# Computed Young's modulus and elastic constant C12 for crystals of space group R-3m that contain silicon

I calculated the Young's modulus and elastic constant C12 of 14 crystals of space group R-3m that contain silicon with SevenNet-l3i5, running SevenNet, and set out the values in the table below.

```
crystal     Young's modulus (GPa)  C12 (GPa)
CoPdSi2Ge2                     41        100
FeCoSi4                        52        163
CoPtSi2Ge2                     53        111
CoIrSi2Ge2                     54        127
ScAlSiO                        77         90
Co2Ni3Si10                     79        147
CoPtSi4                        84        123
MgMn2Ni4Si                     89        104
InFe6Si                        89        125
Mn2CdNi4Si                     95        109
Fe6SiSn                       119        129
Rh3Si2Se2                     137         66
MgZn3Si4N8                    215        198
Mg3ZnSi4N8                    304        174
```

No crystal in the table exceeds Mg3ZnSi4N8 in Young's modulus (304 GPa), and none falls below CoPdSi2Ge2 (41 GPa). The elastic constant C12 gives little indication of the Young's modulus here. The two do not appear to be related in any clear way. If I take only the 3 crystals that contain magnesium, the mean Young's modulus comes to 203 GPa. The remaining crystals give a mean of 80 GPa.